The table lists the bulk modulus, Young's modulus, Debye temperature and formation energy of 16 crystals of space group Amm2, calculated with MACE-MPA-0 in MACE 0.3.16.

```
crystal,bulk modulus (GPa),Young's modulus (GPa),elastic Debye temperature (K),formation energy (eV/atom)
TaNb4N5,406.0,458.58,645,-1.088
Ta5V3N8,296.9,409.51,560,-1.052
Hf3VCN3,251.2,359.31,512,-1.452
VWSi3Ge,198.2,347.01,585,-0.295
Zr3VCN3,226.9,307.64,618,-1.336
ZrTa2NbSi8,172.4,248.25,501,-0.443
Si12GeSnC10,170.8,243.32,735,-0.006
Co3Pd2MoSi3,207.0,212.62,443,-0.453
PtRu3Si2Ge2,169.9,184.02,360,-0.318
Sr2ScNbO6,123.0,152.17,480,-3.187
Co3PtSi2Ge2,151.7,139.05,337,-0.266
SrY4PbO8,103.0,98.74,334,-3.160
KTi2AlO6,76.2,89.77,477,-2.905
ScTaGe2O6,93.3,82.99,326,-2.414
Hf2InTlO6,48.7,57.78,229,-2.505
In4Sb3P,44.1,47.21,190,-0.117
```

Of all entries, Si12GeSnC10 has the highest formation energy, at -0.006 eV/atom, and Sr2ScNbO6 the lowest, at -3.187 eV/atom. In this table, formation energy and Debye temperature show no clear relation. Averaged over the 5 entries that contain oxygen, the formation energy is -2.834 eV/atom. For the rest it is -0.621 eV/atom.